# Crystals that contain lead: band gap, mean nearest-neighbour distance and density

I calculated the band gap, mean nearest-neighbour distance and density of 12 crystals that contain lead with optPBE-vdW. The program used was VASP 6.6.1. The results are collected in the table. The mean atomic mass depends only on the chemical formula. It is therefore not a calculated property.

```
crystal          structure  band gap (eV)  mean nearest-neighbour distance (Å)  mean atomic mass (u)  density (g/cm³)
Ca3PbF8              Pm-3m          5.125                                 2.42                  40.0            4.437
CsPbBr3               Pnma          2.892                                 3.15                 116.0            4.934
PbS2                 Fd-3m          0.213                                 2.73                  90.4            5.511
CaPbF4              P4/mmm          4.499                                 2.45                  53.9            5.622
Sn2PbS3              P-3m1          0.000                                 2.96                  90.1            5.724
CaPb3F8              Pm-3m          4.524                                 2.48                  67.8            6.653
PbF2              fluorite          4.500                                 2.60                  81.7            7.553
Pb3Te2Se             P-3m1          0.774                                 3.22                 159.3            7.775
SnPb3O6                 R3          1.547                                 2.17                  83.6            8.087
SiPbO3    cubic perovskite          1.334                                 2.03                  56.7            8.887
PbO              rock salt          0.000                                 2.64                 111.6           10.084
PbO              CsCl type          0.000                                 2.79                 111.6           11.076
```

In most cases, a higher mean atomic mass goes with a larger mean nearest-neighbour distance. The trend does not hold for PbO (rock salt) and Sn2PbS3. PbO (rock salt) has a mean atomic mass of 111.6 u, while Sn2PbS3 has 90.1 u. However, PbO (rock salt) has a mean nearest-neighbour distance of 2.64 Å, which is smaller than the 2.96 Å of Sn2PbS3. The largest mean nearest-neighbour distance in the table belongs to Pb3Te2Se (3.22 Å). The smallest mean nearest-neighbour distance belongs to SiPbO3 (2.03 Å).